Calculations with r2SCAN, performed in VASP 6.6.1, provide the ionisation energy and band gap of the 15 films with (010) faces tabulated below.

| crystal | crystal structure | film | ionisation energy (eV) | band gap (eV) |
|---|---|---|---|---|
| KClO3(010) | P2_1/m | 14.0 Å | 6.99 | 5.72 |
| SiGeSnN4(010) | P2_1/m | 7.9 Å | 5.87 | 0.46 |
| MgZnO2(010) | Cm | 6.5 Å | 5.83 | 2.61 |
| Al2Ga2AsP3(010) | Cm | 5.9 Å | 5.70 | 0.73 |
| AlGa2As2P(010) | Cm | 5.9 Å | 5.52 | 0.64 |
| Zn5HgTe6(010) | Cm | 6.5 Å | 5.39 | 1.81 |
| ScInN2(010) | Pmc2_1 | 12.2 Å | 5.33 | 1.46 |
| AlGaInAs3(010) | Imm2 | 8.2 Å | 5.26 | 1.32 |
| TlAgSe(010) | Pnma | 6.9 Å | 4.88 | 1.14 |
| CaH2(010) | Pnma | 5.3 Å | 4.74 | 3.89 |
| Ga2InSb3(010) | Imm2 | 13.5 Å | 4.70 | 0.73 |
| ScAlN2(010) | Cm | 15.2 Å | 4.57 | 2.94 |
| Sc2InN3(010) | Immm | 6.9 Å | 4.12 | 1.55 |
| HfO2(010) | P2_1/c | 7.7 Å | 3.88 | 2.36 |
| ZrO2(010) | P2_1/c | 7.8 Å | 3.80 | 2.54 |

Among the entries, KClO3(010) has the highest ionisation energy, at 6.99 eV, and ZrO2(010) has the lowest ionisation energy, at 3.80 eV. No clear relation between ionisation energy and band gap can be seen in this table. Although the ionisation energy of SiGeSnN4(010) (5.87 eV) is close to that of MgZnO2(010) (5.83 eV), the two differ clearly in band gap, with 0.46 eV against 2.61 eV.